Below you will find 9 crystals that contain magnesium, together with their band gap, effective electron mass and effective hole mass. These numbers were calculated using GPAW and PBEsol+D3(BJ). These calculations start from crystal structures that had been relaxed with another method, namely PBE. The mean atomic mass is included for comparison. It follows from the formula rather than from the calculations.

```
crystal,mean atomic mass (u),band gap (eV),electron mass (mₑ),hole mass (mₑ)
MgZnGa4O8 (F-43m),35.47,2.579,0.239,2.141
Mg2PbO4 (spinel),45.69,0.492,0.105,1.555
MgZnCdHgSe4 (Pm),89.82,0.467,0.064,0.597
MgZn2CdS4 (P3m1),49.46,1.459,0.164,0.500
MgZnCd2O4 (Pm),47.31,0.421,0.123,0.325
Mg2Zn2TeSe3 (Cm),67.99,1.308,0.135,0.319
Mg3Cd3Te5Se (P3m1),93.93,1.033,0.108,0.279
SrMg2Sb2 (P-3m1),75.95,0.967,0.297,0.220
SrMg2Bi2 (P-3m1),110.84,0.436,0.033,0.086
```

The effective hole mass ranges from 0.086 mₑ for SrMg2Bi2 up to 2.141 mₑ for MgZnGa4O8. As a rule, crystals with a higher mean atomic mass have a smaller effective hole mass, though there are exceptions. Compare MgZnCdHgSe4 with MgZnCd2O4. Although MgZnCdHgSe4 has the higher mean atomic mass of the two (89.82 u and 47.31 u), its effective hole mass of 0.597 mₑ is larger than the 0.325 mₑ of MgZnCd2O4. Averaged over the 3 crystals that contain oxygen, the effective hole mass is 1.340 mₑ, compared with 0.334 mₑ for the remaining crystals.

As a rule, band gaps from PBEsol+D3(BJ) are smaller than measured band gaps.